Values: defect formation energy, maximum shift of a host atom and outward shift of the neighbours of 19 gallium vacancies, obtained from PET-OMat-S+D3(BJ) calculations run in UPET.

```
crystal,crystal structure,defect,defect formation energy (eV),max. shift of a host atom (Å),mean outward shift of neighbours (Å)
AlGaIn2N4,I-42m,"Ga vacancy, cell of 31 atoms",7.010,0.333,0.333
Ga5In3N8,P3m1,"Ga vacancy (site 1 of 5), cell of 47 atoms",6.943,0.347,0.299
GaN,zinc blende,"Ga vacancy, cell of 31 atoms",7.713,0.187,0.187
GaAl3N4,P-43m,"Ga vacancy, cell of 31 atoms",7.860,0.131,0.131
Sc3Ga2InN6,P3m1,"Ga vacancy (site 1 of 2), cell of 47 atoms",5.162,0.142,0.116
Ga2TeSe,P3m1,"Ga vacancy (site 1 of 8), cell of 47 atoms",2.564,0.449,-0.062
GaAlP2,Cm,"Ga vacancy (site 2 of 2), cell of 31 atoms",4.459,0.288,-0.091
Ga3As2P,P3m1,"Ga vacancy (next to 1 As and 3 P), +0.5% biaxial strain in the (0001) plane, cell of 23 atoms",3.825,0.411,-0.146
AlGa2In2P5,R3m,"Ga vacancy (site 1 of 2), cell of 29 atoms",4.228,0.632,-0.211
LiGaS2,P3m1,"Ga vacancy, cell of 35 atoms",4.298,0.891,-0.221
Ga5BAs6,Pmm2,"Ga vacancy (site 2 of 3), cell of 23 atoms",2.768,0.327,-0.266
GaAlAs2,P-4m2,"Ga vacancy, cell of 31 atoms",3.493,0.276,-0.276
GaAlSb2,P3m1,"Ga vacancy (site 2 of 3), cell of 35 atoms",2.067,0.379,-0.327
GaSe,P-6m2,"Ga vacancy (site 2 of 2), −0.75% biaxial strain in the (0001) plane, cell of 31 atoms",1.175,0.889,-0.466
Ga8Te3Se3S2,P3m1,"Ga vacancy (site 2 of 8), cell of 47 atoms",1.621,0.958,-0.520
GaInSe2,R3m,"Ga vacancy, cell of 27 atoms",1.615,1.229,-0.571
GaS,R-3m,"Ga vacancy, +2.4% biaxial strain in the (0001) plane, cell of 51 atoms",0.769,1.201,-0.616
Ga2SeS,P-3m1,"Ga vacancy (site 4 of 4), cell of 47 atoms",2.588,1.219,-0.646
Ga3InTeSe3,P3m1,"Ga vacancy (next to 1 Ga and 3 Se), −0.75% biaxial strain in the (0001) plane, cell of 31 atoms",1.401,2.292,-0.650
```

The outward shift of the neighbours is largest for the Ga vacancy in AlGaIn2N4, at 0.333 Å, and smallest for the Ga vacancy in Ga3InTeSe3, at −0.650 Å. Broadly, defect formation energy and outward shift of the neighbours rise together, so a higher defect formation energy usually means a larger outward shift of the neighbours. The trend fails for the Ga vacancy in LiGaS2 against the Ga vacancy in Ga2TeSe. With the higher defect formation energy (4.298 eV against 2.564 eV), the Ga vacancy in LiGaS2 has the smaller outward shift of the neighbours (−0.221 Å against −0.062 Å). The energies given are those of neutral defects, taking atoms from or giving them to the pure elements.